The maximum instantaneous d-shell moment and maximum lasting d-shell moment of 15 crystals that contain manganese were calculated with PBEsol+DMFT, using w2dynamics, and are collected in the table. Before these calculations, all structures were relaxed with r2SCAN. DMFT describes the paramagnet at 600 K. Unlike the other quantities, the mean atomic mass is obtained from the formula rather than from the calculations.

```
crystal            max. instantaneous moment of a d shell (μB)  mean atomic mass (u)  max. lasting moment of a d shell (μB)
MnCo2Sb (Heusler)                                          3.7                 73.64                                    3.6
Mn2CdSe2S (Imm2)                                           4.8                 68.71                                    4.8
MnCoGe (P6_3/mmc)                                          3.4                 62.17                                    3.1
Mn3GaCo4 (Cmmm)                                            3.5                 58.78                                    3.3
MnCo5Ni2 (I4/mmm)                                          3.4                 58.37                                    3.2
Mn2SiGe (P2_1)                                             2.2                 52.65                                    1.2
LaMnO3 (R-3c)                                              4.0                 48.37                                    3.9
Mn3Si (Fm-3m)                                              2.7                 48.22                                    2.2
MnAlCdAgO4 (I-4)                                           4.8                 45.77                                    4.8
Mn2Al (I4/mcm)                                             2.1                 45.62                                    0.7
Mn5C2 (C2/c)                                               2.1                 42.67                                    0.7
Mn4Al5Co (P4/mmm)                                          3.0                 41.36                                    2.6
MnN (zinc blende)                                          2.3                 34.47                                    1.3
CaMnO2 (Pmmn)                                              4.9                 31.75                                    4.9
MnB2 (R-3m)                                                1.9                 25.52                                    0.4
```

With 4.9 μB, CaMnO2 shows the largest maximum instantaneous d-shell moment of the crystals listed, whereas MnB2 shows the smallest maximum instantaneous d-shell moment, 1.9 μB.